Listed are 6 crystals that contain oxygen together with their elastic constant C44, maximum zone-centre phonon frequency without LO shift and net spin moment per atom. The values were calculated in the unnamed plane-wave code with PBE.

```
crystal,C44 (GPa),"max. phonon at Γ, no LO shift (cm⁻¹)",net moment per atom (μB)
HfZnFe2O6 (R3),41.0,626.9,0.000
Sr2ZrVO6 (P4/mmm),86.2,768.4,0.100
ZnCuO2 (P-4m2),47.1,487.0,0.220
Sr2ZrMnO6 (P4/mmm),89.1,775.8,0.300
Be3CoO4 (I-42m),132.7,741.2,0.375
La2FeBiO6 (R-3),25.7,527.2,0.500
```

In general, a higher elastic constant C44 goes together with a higher maximum zone-centre phonon frequency without LO shift in this set, although the relation is not strict. One departure from this pattern concerns ZnCuO2 and HfZnFe2O6. The elastic constant C44 of ZnCuO2 is higher (47.1 GPa against 41.0 GPa), while its maximum zone-centre phonon frequency without LO shift is lower (487.0 cm⁻¹ against 626.9 cm⁻¹). With 132.7 GPa, Be3CoO4 shows the highest elastic constant C44 of the set, while La2FeBiO6, with 25.7 GPa, shows the lowest.